## Densities for a set of crystals that contain tellurium

This table holds the densities that I calculated for 11 crystals that contain tellurium. The calculations were done with SevenNet-0 in SevenNet 0.13.0. Unlike the other values, the mean atomic mass follows from the formula alone.

| crystal | mean atomic mass (u) | density (g/cm³) |
|---|---|---|
| Li2Te (antifluorite) | 47.2 | 3.41 |
| MgGa2Te4 (I-4) | 96.3 | 4.82 |
| Zn5TeSe4 (I-4m2) | 77.0 | 5.17 |
| Zn2CrTe3 (Imm2) | 94.3 | 5.23 |
| MgZnHgTe3 (P3m1) | 112.2 | 5.55 |
| Ga2GeTe2Se2 (I-4m2) | 89.3 | 5.70 |
| Sn4Te2SeS (C2/m) | 105.1 | 5.94 |
| Cu2HgGeTe4 (I-42m) | 113.8 | 6.40 |
| ZnPb2Te3 (P-3m1) | 143.8 | 7.65 |
| HfTe (WC type) | 153.0 | 10.85 |
| PtTe (NiAs type) | 161.3 | 11.99 |

The largest value of density in this set, 11.99 g/cm³, is that of PtTe. The smallest, 3.41 g/cm³, is that of Li2Te. As a rule, the mean atomic mass is higher where the density is higher, though not in every case. An exception is Ga2GeTe2Se2: its density (5.70 g/cm³) is higher than that of MgGa2Te4 (4.82 g/cm³), yet its mean atomic mass (89.3 u) is lower than that of MgGa2Te4 (96.3 u). Although the atoms of MgGa2Te4 are heavier than those of Ga2GeTe2Se2, MgGa2Te4 is the less dense of the two. This follows from the volume per atom, which is 33.187 Å³ for MgGa2Te4 and 26.003 Å³ for Ga2GeTe2Se2. Since density is mean atomic mass over that volume, the extra room outweighs the extra mass.